### Values of mean nearest-neighbour distance and surface energy in films that contain copper

For 10 films that contain copper, the table reports the mean nearest-neighbour distance and surface energy as calculated with MACE-MPA-0 in MACE.

```
crystal,crystal structure,film,mean nearest-neighbour distance (Å),surface energy (J/m²)
Cu2O(311),Pn-3m,5.1 Å,1.8680,0.58
ScGaCu2O4(11-20),P-3m1,7.7 Å,1.8954,0.91
ScCuP2(100),P4/nmm,7.2 Å,2.3844,1.20
Co2Cu(11-20),CdI2 type,6.2 Å,2.4035,2.16
CoCu3(001),Cmcm,5.3 Å,2.4476,1.64
NiCu5(100),C2/m,11.3 Å,2.5008,1.58
CoCuTe4(001),P2_1/c,9.5 Å,2.5608,0.27
ZnCu(110),CsCl type,12.3 Å,2.5664,1.02
Al2CuAg(11-20),R3m,8.6 Å,2.5919,0.95
Al2Cu(110),Immm,6.8 Å,2.6526,0.64
```

Of all entries, Co2Cu(11-20) has the highest surface energy (2.16 J/m²) and CoCuTe4(001) the lowest surface energy (0.27 J/m²). The table reveals no clear link between the mean nearest-neighbour distance and the surface energy. With mean nearest-neighbour distances of 2.3844 Å and 2.4035 Å, ScCuP2(100) and Co2Cu(11-20) are close in mean nearest-neighbour distance. Their surface energies, 1.20 J/m² and 2.16 J/m², are not.